Net spin moment per atom, band gap on the k-point mesh and formation energy of crystals that contain phosphorus

The table lists the net spin moment per atom, band gap on the k-point mesh and formation energy of 9 crystals that contain phosphorus, calculated with PBE+U in VASP 6.6.1. Zero stands for any gap under 0.1 eV. Mean atomic masses come straight from the formula, not from the calculations.

| crystal | net moment per atom (μB) | mean atomic mass (u) | gap on the k-point mesh (eV) | formation energy (eV/atom) |
|---|---|---|---|---|
| Cr3PO7 (R3m) | 0.82 | 27 | 0.9 | −2.300 |
| Ni3PO7 (R3m) | 0.00 | 29 | 0.2 | −1.399 |
| V2CoP2O10 (P2_1/c) | 0.33 | 26 | 1.6 | −2.487 |
| LiFe2P2O8 (Cm) | 0.00 | 24 | 1.9 | −2.403 |
| FeAgPO4 (P2_1/c) | 0.00 | 37 | 1.9 | −1.961 |
| V2CoP4O14 (P-1) | 0.05 | 24 | 2.0 | −2.555 |
| SrCr2P2O10 (Fddd) | 0.27 | 28 | 0.0 | −2.607 |
| EuAsP9 (Cmc2_1) | 0.64 | 46 | 1.1 | −0.235 |
| Cr2RhP2O10 (P2_1/c) | 0.33 | 29 | 0.6 | −2.272 |

EuAsP9 has the highest formation energy in the table, −0.235 eV/atom, and SrCr2P2O10 the lowest, −2.607 eV/atom. In most cases, a crystal with a higher mean atomic mass also has a higher formation energy. Compare SrCr2P2O10 with LiFe2P2O8. The mean atomic mass of SrCr2P2O10 is higher (28 u against 24 u), while its formation energy is lower (−2.607 eV/atom against −2.403 eV/atom).